## Table of band gap and longitudinal speed of sound for crystals that contain gallium

The following table holds the band gap and longitudinal speed of sound of 11 crystals that contain gallium. The values come from calculations in the unnamed plane-wave code with PBE.

\begin{tabular}{lrrr}
\hline
crystal & structure & band gap (eV) & longitudinal speed of sound (km/s) \\
\hline
Ga2SbAs & Pmc2\_1 & 0.00 & 4.261 \\
AlGa2InSb4 & Cm & 0.00 & 3.897 \\
Al3GaSbAs2P & Cm & 0.56 & 5.434 \\
GaInN2 & R-3m & 0.41 & 5.712 \\
SrAl2GaSi & P-3m1 & 0.00 & 5.031 \\
Al3GaIn2As6 & P3m1 & 0.24 & 4.771 \\
GaIn3S6 & R3 & 0.19 & 4.728 \\
Ga3InN4 & P3m1 & 0.59 & 6.564 \\
AlGaIn2Sb4 & Cm & 0.00 & 3.759 \\
YGa3O6 & R3 & 2.66 & 6.416 \\
GaIn2Sb3 & Imm2 & 0.00 & 3.556 \\
\hline
\end{tabular}

Crystals with a higher longitudinal speed of sound tend to have a larger band gap. The tendency does not hold for SrAl2GaSi compared with GaIn3S6. Although the longitudinal speed of sound of SrAl2GaSi is higher, at 5.031 km/s against 4.728 km/s, its band gap of 0.00 eV is smaller than the 0.19 eV of GaIn3S6. The band gaps here come from PBE, which usually underestimates them compared with measurement.